Table of change in volume per atom, distance to the site's neighbours and substitution energy for phosphorus-doped crystals

The table below lists the change in volume per atom, distance to the site's neighbours and substitution energy of 10 phosphorus-doped crystals, all calculated with PET-OMat-S in UPET.

| crystal | crystal structure | defect | change in volume (%) | mean distance to neighbours (Å) | substitution energy (eV) |
|---|---|---|---|---|---|
| SiGe9 | I-4m2 | P-doped, cell of 30 atoms | -0.403 | 2.449 | 0.20 |
| Si7Ge8Sn | Cm | P-doped, cell of 32 atoms | -0.920 | 2.373 | 0.10 |
| Cd5Te2SeS2 | R3m | P-doped, cell of 30 atoms | 0.065 | 2.538 | 1.56 |
| Cu4SbAs | P4mm | P-doped, cell of 24 atoms | -0.935 | 2.591 | 0.12 |
| Si3Sn2C5 | P3m1 | P-doped, cell of 30 atoms | 3.457 | 2.255 | 0.05 |
| TiSiC2 | R3m | P-doped, cell of 28 atoms | 3.283 | 2.296 | 0.16 |
| Hg2SeS | P3m1 | P-doped, cell of 36 atoms | -0.752 | 2.477 | 1.11 |
| Si | diamond | P-doped, cell of 54 atoms | -0.415 | 2.362 | 0.06 |
| Ge | P6_3/mmc | P-doped, −2% biaxial strain in the (0001) plane, cell of 36 atoms | -0.129 | 2.431 | 0.15 |
| BaMgSe2 | R-3m | P-doped, cell of 28 atoms | -0.027 | 2.693 | 2.47 |

- As a rule of thumb for this table, a higher substitution energy goes along with a larger distance to the site's neighbours, though not in every case.
- One exception to this is P-doped SiGe9, which has a higher substitution energy than P-doped Cu4SbAs (0.20 eV against 0.12 eV), yet its distance to the site's neighbours of 2.449 Å is smaller than the 2.591 Å of P-doped Cu4SbAs.
- For the 3 crystals that contain selenium, the substitution energy averages 1.71 eV, whereas the other crystals come to 0.12 eV on average.

The defect energies are for neutral defects, with the atoms exchanged with the pure elements.